# C-axis phonon-limited resistivity at 300 K and c-axis product of resistivity and mean free path for a set of crystals that contain boron

We calculated the c-axis phonon-limited resistivity at 300 K and c-axis product of resistivity and mean free path for 7 crystals that contain boron using PBEsol in the unnamed plane-wave code, and the results are gathered in the table.

| crystal | c-axis phonon-limited resistivity at 300 K (μΩ cm) | c-axis product of resistivity and mean free path (×10⁻¹⁶ Ω m²) |
|---|---|---|
| ZrTaB2 (P4/mmm) | 6 | 9.65 |
| TiVB2 (P4/mmm) | 7 | 8.38 |
| MoB2 (R-3m) | 6 | 6.67 |
| Sc2BC2 (I4/mmm) | 11 | 10.18 |
| AlB2 (P6/mmm) | 3 | 6.74 |
| LuB2 (P6/mmm) | 10 | 11.44 |
| YB2 (P6/mmm) | 15 | 14.26 |

There is a general tendency for a larger c-axis product of resistivity and mean free path to go with a higher c-axis phonon-limited resistivity at 300 K. Do not expect it to hold for every pair. Compare ZrTaB2 with TiVB2. The c-axis product of resistivity and mean free path is 9.65 ×10⁻¹⁶ Ω m² for ZrTaB2 and 8.38 ×10⁻¹⁶ Ω m² for TiVB2, so ZrTaB2 has the larger c-axis product of resistivity and mean free path. Even so, its c-axis phonon-limited resistivity at 300 K is lower: 6 μΩ cm against 7 μΩ cm. The c-axis phonon-limited resistivity at 300 K spans a range from 3 μΩ cm for AlB2 up to 15 μΩ cm for YB2, which mark the lowest and highest values in the set.